Crystals of space group P-1 that contain nitrogen compared by density, lattice parameter a, lattice parameter b and shear modulus

This table holds density, lattice parameter a, lattice parameter b and shear modulus for 7 crystals of space group P-1 that contain nitrogen. The values come from PET-OMat-S calculations run in UPET.

```
crystal         density (g/cm³)  a (Å)   b (Å)  shear modulus (GPa)
Sc2AlGaN4                   4.8  5.337  6.1694                  130
Sc6Al3Ga2InN12              5.0  6.176  6.2651                  113
Sc6Al3GaIn2N12              5.2  6.225  6.3194                  114
YAl10InN12                  4.7  5.941  6.6887                  152
Sc6Al4GaInN12               4.8  6.234  6.8910                  122
Rb3Ag2AuC6N6                2.8  8.025  8.0293                    4
Rb3AgAu2C6N6                3.1  8.048  8.0554                    3
```

Crystals with a larger lattice parameter b mostly have a larger lattice parameter a as well. The tendency does not hold for YAl10InN12 and Sc6Al3Ga2InN12. The lattice parameter b of YAl10InN12 is larger, at 6.6887 Å against 6.2651 Å, but its lattice parameter a is smaller: 5.941 Å against 6.176 Å. The lattice parameter b ranges from 6.1694 Å for Sc2AlGaN4 up to 8.0554 Å for Rb3AgAu2C6N6. For the 4 crystals that contain gallium, the mean lattice parameter b is 6.4112 Å. For all other crystals it is 7.5911 Å.